The table lists the gap between filled and empty levels and maximum atomic spin moment of 9 point defects in crystals that contain manganese, calculated with PBE+U in SIESTA. Before these calculations, the structures had been relaxed with PBEsol.

\begin{tabular}{lrrrr}
\hline
crystal & crystal structure & defect & gap between filled and empty levels (eV) & max. spin moment of an atom (μB) \\
\hline
Li2MnSiO4 & I-42m & O vacancy (site 2 of 2), cell of 31 atoms & 2.8 & 4.7 \\
RbMnF3 & cubic perovskite & Cr-doped, cell of 40 atoms & 2.2 & 4.7 \\
MnNiF4 & Cmmm & F vacancy (next to 1 Mn and 2 Ni), cell of 23 atoms & 1.0 & 4.7 \\
SrMnSbF & P4/nmm & Zn-doped, cell of 32 atoms & 0.9 & 4.6 \\
MnCr2O4 & spinel & Cr vacancy, cell of 27 atoms & 0.1 & 4.5 \\
Cs2MnF6 & Fm-3m & Cs vacancy, cell of 35 atoms & 0.0 & 2.7 \\
Mn2BiSbO6 & R3 & Sb-on-Mn antisite (site 2 of 2), cell of 30 atoms & 0.0 & 4.4 \\
Ca3MnO4 & C2/m & 8.33\% Sc, +0.5\% biaxial strain in the (010) plane & 0.0 & 4.5 \\
Mn2ZnO4 & I4\_1/amd & Li interstitial, cell of 29 atoms & 0.0 & 4.1 \\
\hline
\end{tabular}

Maximum atomic spin moment and gap between filled and empty levels mostly rise together: a larger maximum atomic spin moment usually means a larger gap between filled and empty levels.